Below are 8 crystals that contain oxygen with their minimum direct gaps, calculated with HISS using the unnamed plane-wave code. Before the calculations, each structure was relaxed with r2SCAN. The mean atomic mass comes straight from the formula, not from the calculations.

```
crystal    structure  minimum direct gap (eV)  mean atomic mass (u)
BaTiO3           R3m                     5.05                    47
MgSn2O3         P3m1                     2.53                    52
MgCd2O3         P3m1                     1.81                    50
SiO2          rutile                     9.13                    20
Al2O3           R-3c                     9.43                    20
BaTiO3          Amm2                     4.90                    47
Mg2ZnCdO4       P3m1                     3.03                    36
TiO2        I4_1/amd                     4.76                    27
```

Al2O3 has the largest minimum direct gap in the table, at 9.43 eV. MgCd2O3 has the smallest minimum direct gap, at 1.81 eV. As a rule, a higher mean atomic mass comes with a smaller minimum direct gap here, with some exceptions. Compare BaTiO3 (R3m) and TiO2. The mean atomic mass is 47 u for BaTiO3 (R3m) and 27 u for TiO2, so BaTiO3 (R3m) has the higher mean atomic mass. Still, its minimum direct gap of 5.05 eV is larger than the 4.76 eV of TiO2.